Crystals of three elements: density, bulk modulus, maximum zone-centre phonon frequency without LO shift and longitudinal speed of sound

We report density, bulk modulus, maximum zone-centre phonon frequency without LO shift and longitudinal speed of sound of 8 crystals of three elements, all computed with MACE-MPA-0 using MACE.

| crystal | structure | density (g/cm³) | bulk modulus (GPa) | max. phonon at Γ, no LO shift (cm⁻¹) | longitudinal speed of sound (km/s) |
|---|---|---|---|---|---|
| W4MoC5 | Cm | 14.445 | 465 | 616.9 | 7.33 |
| InB3P4 | P-43m | 3.805 | 112 | 473.0 | 6.67 |
| ZnSiSb2 | R3m | 4.873 | 45 | 332.8 | 3.63 |
| LaMg2Ge2 | P-3m1 | 4.345 | 45 | 202.9 | 4.25 |
| NbVC2 | P4/mmm | 6.778 | 306 | 567.7 | 8.93 |
| Si8SnC | R3m | 2.982 | 81 | 693.3 | 6.38 |
| NiRuGe4 | R-3m | 7.520 | 122 | 188.2 | 4.57 |
| Fe5CuRh4 | P4/m | 9.301 | 185 | 234.7 | 5.17 |

Among these crystals, Si8SnC shows the highest maximum zone-centre phonon frequency without LO shift and NiRuGe4 the lowest, with 693.3 cm⁻¹ and 188.2 cm⁻¹. Crystals with a higher maximum zone-centre phonon frequency without LO shift mostly have a higher longitudinal speed of sound as well. An exception is ZnSiSb2: its maximum zone-centre phonon frequency without LO shift is higher than that of NiRuGe4 (332.8 cm⁻¹ against 188.2 cm⁻¹), yet its longitudinal speed of sound is lower (3.63 km/s against 4.57 km/s). The 3 crystals that contain carbon have a mean maximum zone-centre phonon frequency without LO shift of 626.0 cm⁻¹, against 286.3 cm⁻¹ for the rest.